Calculations with CHGNet 0.3.0 in the chgnet package supply the mean nearest-neighbour distance and surface energy of the 13 films that contain tin gathered in the following table.

```
crystal          crystal structure    film  mean nearest-neighbour distance (Å)  surface energy (J/m²)
Ti2SnC(11-20)             P6_3/mmc   6.3 Å                                2.268                  1.438
Mn3Sn(0001)               P6_3/mmc   8.6 Å                                2.676                  1.135
SnPb4Te4Se(100)               Imm2   4.6 Å                                2.963                  0.131
GeSnO4(100)                P-42_1m   9.2 Å                                1.909                  0.746
SnSe(110)                rock salt   8.4 Å                                2.839                  0.117
Ni3Sn(111)              Cu3Au type   8.5 Å                                2.532                  1.021
Fe3Sn(110)                   Fm-3m   6.3 Å                                2.558                  0.836
PtSi2SnC2(010)                Imm2   9.7 Å                                1.994                  1.164
SnPbTe2(110)                P4/mmm   6.4 Å                                3.008                  0.054
TiCo2Sn(110)               Heusler   4.2 Å                                2.409                  0.681
Ag3Sn(100)                    Pmmn   7.2 Å                                2.958                  0.298
YSn3(111)               Cu3Au type   8.0 Å                                3.244                  0.354
ZrNiSn(110)           half-Heusler  10.7 Å                                2.608                  1.022
```

At the top of the range in surface energy stands Ti2SnC(11-20) with 1.438 J/m², while SnPbTe2(110), with 0.054 J/m², sits at the bottom. In general, a higher surface energy goes with a smaller mean nearest-neighbour distance, though not in every case. An exception appears with Mn3Sn(0001) and GeSnO4(100). Although Mn3Sn(0001) has the higher surface energy (1.135 J/m² against 0.746 J/m²), its mean nearest-neighbour distance of 2.676 Å is larger than the 1.909 Å of GeSnO4(100). YSn3(111) and SnSe(110) likewise run against the tendency, since YSn3(111) combines a higher surface energy (0.354 J/m² versus 0.117 J/m² for SnSe(110)) with a mean nearest-neighbour distance of 3.244 Å, which is larger than the 2.839 Å found for SnSe(110).